**Crystals that contain indium: band gaps**

Calculations with PBEsol in Elk 10.4.9 gave the band gaps shown here. The set covers 7 crystals that contain indium. Relaxation of the structures preceded these runs and used r2SCAN. The column of mean atomic mass needs no calculation. The formula fixes it.

<table>
<tr><th>crystal</th><th>structure</th><th>mean atomic mass (u)</th><th>band gap (eV)</th></tr>
<tr><td>Ga2InSbAs2</td><td>P3m1</td><td>87.6</td><td>0.00</td></tr>
<tr><td>In2PN</td><td>P-3m1</td><td>68.7</td><td>0.00</td></tr>
<tr><td>GaIn3P4</td><td>Amm2</td><td>67.3</td><td>0.49</td></tr>
<tr><td>YInN2</td><td>R-3m</td><td>57.9</td><td>1.56</td></tr>
<tr><td>Ga2InP3</td><td>I-4m2</td><td>57.9</td><td>1.08</td></tr>
<tr><td>Y3InN4</td><td>R-3m</td><td>54.7</td><td>0.85</td></tr>
<tr><td>AlInBN3</td><td>P3m1</td><td>32.4</td><td>1.08</td></tr>
</table>

A larger band gap usually goes with a lower mean atomic mass in this table. Compare YInN2 and Y3InN4. YInN2 has the larger band gap, 1.56 eV against 0.85 eV. Its mean atomic mass, 57.9 u, is still higher than the 54.7 u of Y3InN4.